Calculated values of lattice parameter a and lattice parameter b for crystals of space group Pmc2_1 that contain nitrogen

We calculated the lattice parameter a and lattice parameter b of 7 crystals of space group Pmc2_1 that contain nitrogen with SevenNet-l3i5 as implemented in SevenNet, and the values are collected in the table. Unlike the other columns, the mean atomic mass was derived from the chemical formula rather than from the calculations.

| crystal | a (Å) | b (Å) | mean atomic mass (u) |
|---|---|---|---|
| In2PN | 3.88 | 6.7056 | 68.66 |
| ScGaN2 | 3.37 | 5.8991 | 35.67 |
| YGaN2 | 3.56 | 6.1967 | 46.66 |
| AlGaPN | 3.50 | 6.0834 | 35.42 |
| WMoN2 | 2.85 | 5.0476 | 76.95 |
| GaInN2 | 3.38 | 5.9066 | 53.14 |
| GaAlN2 | 3.17 | 5.4837 | 31.18 |

Sorting the crystals by lattice parameter a gave exactly the same order as sorting them by lattice parameter b, without exception. Of the crystals in the table, In2PN had the largest lattice parameter a (3.88 Å) and WMoN2 the smallest lattice parameter a (2.85 Å).